Below are 6 point defects in crystals that contain silicon with their change in volume per atom, maximum atomic spin moment and distance to the site's neighbours. Each value was computed in VASP at the optPBE-vdW level.

\begin{tabular}{lrrrrr}
\hline
crystal & crystal structure & defect & change in volume (\%) & max. spin moment of an atom (μB) & mean distance to neighbours (Å) \\
\hline
MgCu2SiS4 & Pmn2\_1 & Sb-doped, cell of 32 atoms & 3.596 & 0.1 & 2.5542 \\
CaSiO3 & cubic perovskite & Bi-doped, cell of 40 atoms & 9.258 & 0.3 & 2.0667 \\
SiS2 & CdI2 type & Nb-doped, cell of 27 atoms & 2.421 & 0.5 & 2.4753 \\
ZrCo2Si2 & I4/mmm & V-doped, cell of 25 atoms & -1.303 & 1.3 & 2.9625 \\
FeCo2Si & Heusler & Ge-doped, cell of 32 atoms & 0.661 & 2.8 & 2.4795 \\
SiO2 & I-42d & 6.25\% Fe & 0.525 & 3.1 & 1.7961 \\
\hline
\end{tabular}

A larger maximum atomic spin moment usually goes with a smaller change in volume per atom in this table. Compare Bi-doped CaSiO3 and Sb-doped MgCu2SiS4. Bi-doped CaSiO3 has the larger maximum atomic spin moment, 0.3 μB against 0.1 μB. Its change in volume per atom, 9.258 %, is still larger than the 3.596 % of Sb-doped MgCu2SiS4. The change in volume per atom spans from -1.303 % for V-doped ZrCo2Si2 to 9.258 % for Bi-doped CaSiO3.